Surface energy and work function of films that contain magnesium

Below, 9 films that contain magnesium are listed together with their surface energy and work function. All values were obtained from calculations with r2SCAN in GPAW 26.7.0.

\begin{tabular}{lrrrr}
\hline
crystal & crystal structure & film & surface energy (J/m²) & work function (eV) \\
\hline
Mg2Sc(10-10) & P6\_3/mmc & 8.3 Å & 0.9 & 3.57 \\
MgAlPt2(001) & P2\_1 & 10.0 Å & 1.2 & 3.99 \\
MgAl2Cu(001) & Cmcm & 3.5 Å & 1.6 & 4.15 \\
Mg2Cu2SnSb(100) & Pmn2\_1 & 6.5 Å & 1.0 & 4.19 \\
Mg2Ge(311) & antifluorite & 5.8 Å & 1.3 & 4.29 \\
MgGaNi2(110) & Heusler & 8.3 Å & 1.3 & 4.31 \\
MgReN2(11-20) & P6\_3/mmc & 5.8 Å & 1.6 & 4.39 \\
MgAlB4(100) & Immm & 4.6 Å & 2.7 & 4.70 \\
MgZnO2(010) & Cmmm & 7.8 Å & 3.5 & 5.15 \\
\hline
\end{tabular}

Among the crystals listed, MgZnO2(010) has the largest work function, at 5.15 eV, and Mg2Sc(10-10) the smallest, at 3.57 eV. A general tendency is observed for the surface energy and the work function to rise together. An exception is formed by MgAl2Cu(001) and Mg2Ge(311): MgAl2Cu(001) has the higher surface energy (1.6 J/m² against 1.3 J/m²), yet its work function is smaller (4.15 eV against 4.29 eV).